## Crystals that contain platinum: mean nearest-neighbour distance, formation energy and density

Here are 13 crystals that contain platinum. Their mean nearest-neighbour distance, formation energy and density were calculated with SevenNet-l3i5 in SevenNet. Some of these crystals exist only on paper, and calculations of this kind can't show which of them can be made.

```
crystal	structure	mean nearest-neighbour distance (Å)	formation energy (eV/atom)	density (g/cm³)
TiAl9Ni2Pt3	R3	2.520	-0.7337	7.0
Ti4Ni4PtSiGe2	Pm	2.437	-0.7116	7.8
Ni2PtIrSi4	Pm	2.357	-0.6108	9.4
MnFe5Co2NiPt	Pm	2.400	-0.0628	10.1
Fe7Pd6Pt	P4/mmm	2.664	-0.1260	10.3
NiPt7Si4Ge4	Pm	2.443	-0.5617	12.0
Zn3Pt3SnSb	Pmm2	2.700	-0.2827	12.3
Pt7Si2Ge2	P3m1	2.471	-0.4387	14.2
FePt	CsCl type	2.654	-0.1724	14.5
Cu2AuPt	F-43m	2.679	0.0374	14.6
Fe2PtIr	P4/mmm	2.640	-0.1333	15.1
NiPt	CsCl type	2.589	-0.0344	15.8
NiPt2	I4/mmm	2.596	-0.0245	18.1
```

Cu2AuPt has the highest formation energy (0.0374 eV/atom), TiAl9Ni2Pt3 the lowest (-0.7337 eV/atom). Crystals with a higher density mostly have a higher formation energy too. One exception is Pt7Si2Ge2. Its density is higher than that of MnFe5Co2NiPt (14.2 g/cm³ vs 10.1 g/cm³), but its formation energy is lower (-0.4387 eV/atom vs -0.0628 eV/atom). Zn3Pt3SnSb and Fe7Pd6Pt also break the trend: Zn3Pt3SnSb has the higher density (12.3 g/cm³ against 10.3 g/cm³), yet its formation energy is lower (-0.2827 eV/atom against -0.1260 eV/atom). The 4 crystals that contain silicon have a mean formation energy of -0.5807 eV/atom, the others -0.1703 eV/atom.